Worked example: product of resistivity and mean free path and mean nearest-neighbour distance of crystals that contain gold

The table below lists the product of resistivity and mean free path and mean nearest-neighbour distance of 11 crystals that contain gold, all calculated with r2SCAN in the unnamed plane-wave code.

| crystal | resistivity × mean free path (×10⁻¹⁶ Ω m²) | mean nearest-neighbour distance (Å) |
|---|---|---|
| YAuSn (P6_3mc) | 105.745 | 2.865 |
| AuSnSb (Pmn2_1) | 17.418 | 2.737 |
| ScAu2 (I4/mmm) | 16.469 | 2.867 |
| V5Au (Cmmm) | 11.489 | 2.497 |
| Ag2AuSb (P3m1) | 9.596 | 2.914 |
| AgAu5 (R32) | 9.556 | 2.885 |
| InCu4Au (F-43m) | 9.518 | 2.600 |
| TaAu (P4/nmm) | 9.183 | 2.826 |
| CuAu3 (Cmmm) | 8.950 | 2.803 |
| CuAu3 (Pmm2) | 8.593 | 2.782 |
| AuPd3 (Cu3Au type) | 7.027 | 2.802 |

At one end of the range of products of resistivity and mean free path stands YAuSn, with 105.745 ×10⁻¹⁶ Ω m². At the other end is AuPd3, with 7.027 ×10⁻¹⁶ Ω m². In this table there is no clear relation between the product of resistivity and mean free path and the mean nearest-neighbour distance.